Calculated with PBE in VASP: maximum zone-centre phonon frequency without LO shift and Young's modulus of 13 crystals of space group P-4m2.

| crystal | max. phonon at Γ, no LO shift (cm⁻¹) | Young's modulus (GPa) |
|---|---|---|
| Cu2SeO | 429 | 28 |
| HgZnTe2 | 157 | 43 |
| Cd2SeS | 236 | 44 |
| CdPbAs2 | 184 | 44 |
| AlGaIn2Sb4 | 300 | 58 |
| InAlSb2 | 299 | 60 |
| Al4BiSb3 | 322 | 69 |
| Al3Sb2As | 342 | 80 |
| ScInN2 | 572 | 121 |
| Ga2PN | 475 | 162 |
| GaInN2 | 589 | 184 |
| GeSiC2 | 762 | 385 |
| B2PN | 896 | 479 |

Crystals with a higher Young's modulus mostly have a higher maximum zone-centre phonon frequency without LO shift as well. The tendency does not always hold. For InAlSb2, the Young's modulus is higher than for Cu2SeO (60 GPa against 28 GPa), and still its maximum zone-centre phonon frequency without LO shift is lower (299 cm⁻¹ against 429 cm⁻¹). Averaged over the 4 crystals that contain nitrogen, the Young's modulus comes to 236 GPa. Over the others it comes to 90 GPa. B2PN has the highest Young's modulus in the table, 479 GPa. Cu2SeO has the lowest, 28 GPa.